The table lists maximum atomic spin moment and gap between filled and empty levels for 13 point defects in crystals that contain nitrogen, calculated with HSEsol in the unnamed code. Before the property calculations, each structure was relaxed with r2SCAN.

| crystal | crystal structure | defect | max. spin moment of an atom (μB) | gap between filled and empty levels (eV) |
|---|---|---|---|---|
| Li2PNO2 | Cmc2_1 | N interstitial, cell of 49 atoms | 0.2 | 2.652 |
| YGaIn2N4 | Cm | Ga vacancy, cell of 31 atoms | 0.6 | 1.044 |
| BeSiN2 | Pna2_1 | Bi-doped, cell of 64 atoms | 0.2 | 1.351 |
| Y2ScInN4 | Cm | 25% Ba | 0.4 | 0.494 |
| Si5GeN8 | I-4 | 10% In | 0.1 | 0.000 |
| AlGa7N8 | Cm | Si-doped, cell of 48 atoms | 0.2 | 0.856 |
| ScInN2 | Pmn2_1 | Sc vacancy, cell of 31 atoms | 0.7 | 0.745 |
| Si3N4 | P6_3/m | N vacancy (site 2 of 2), cell of 41 atoms | 0.1 | 0.000 |
| Al5In3N8 | Pm | Ti-doped, cell of 32 atoms | 0.7 | 0.397 |
| YScInN3 | I4mm | Si-doped, cell of 30 atoms | 0.3 | 0.561 |
| SiGeSnN4 | P2_1/m | 25% B | 0.4 | 0.670 |
| Th2BrN2Cl | P2_1/m | Se-doped, cell of 24 atoms | 0.5 | 0.410 |
| Sc2GaIn2N5 | Cm | N interstitial, cell of 31 atoms | 0.2 | 1.590 |

No pattern connecting maximum atomic spin moment and gap between filled and empty levels emerges from this table.